We list 6 point defects in crystals that contain zirconium in the table below. Each row shows the maximum atomic spin moment and gap between filled and empty levels of one crystal. These values were computed with RPBE in SIESTA. The structures used here were not relaxed with the same method. Their relaxation had been done with PBEsol.

| crystal | crystal structure | defect | max. spin moment of an atom (μB) | gap between filled and empty levels (eV) |
|---|---|---|---|---|
| ZrHfSi2O8 | I-4m2 | Bi-doped, cell of 36 atoms | 0.29 | 0.58 |
| ZrO2 | P4_2/nmc | Cu-doped, cell of 24 atoms | 0.36 | 0.49 |
| ZrHfO4 | P2_1/m | Zr vacancy, cell of 23 atoms | 0.65 | 0.00 |
| ZrHf2TiO8 | C222 | N-doped, cell of 48 atoms | 0.68 | 0.75 |
| ZrHf2Sn3N8 | P1 | Sn vacancy (site 3 of 3), cell of 27 atoms | 0.75 | 0.19 |
| ZrTiO4 | Pmc2_1 | P-doped, cell of 24 atoms | 0.70 | 0.70 |

The largest gap between filled and empty levels belongs to N-doped ZrHf2TiO8. The smallest gap between filled and empty levels belongs to the Zr vacancy in ZrHfO4. The maximum atomic spin moment does not follow the gap between filled and empty levels in any clear way here.